### Net spin moment per atom and mean nearest-neighbour distance across a set of crystals that contain rhodium

Calculated with r2SCAN in the unnamed code, the net spin moment per atom and mean nearest-neighbour distance of 11 crystals that contain rhodium are collected in the table below.

```
crystal	structure	net moment per atom (μB)	mean nearest-neighbour distance (Å)
Co5RhMo2	Amm2	0.5	2.507
MnCoRhGe	F-43m	1.3	2.552
MnRhSb	half-Heusler	1.2	2.642
Fe4Co3Rh	P4/mmm	2.4	2.484
Fe7RhRe4Si4	P-43m	0.8	2.469
K2RhF6	P-3m1	0.1	2.116
Co5Rh	Pmm2	1.6	2.465
ErRh3C	Pm-3m	0.6	2.239
Ti4NiRh5	P4/mmm	0.1	2.611
Co3PtRh2	Cm	1.4	2.540
V2CrRh5	Amm2	0.3	2.625
```

In this table, the net spin moment per atom and the mean nearest-neighbour distance show no clear relation. On average, the net spin moment per atom is 1.4 μB for the 5 crystals that contain cobalt and 0.5 μB for the rest.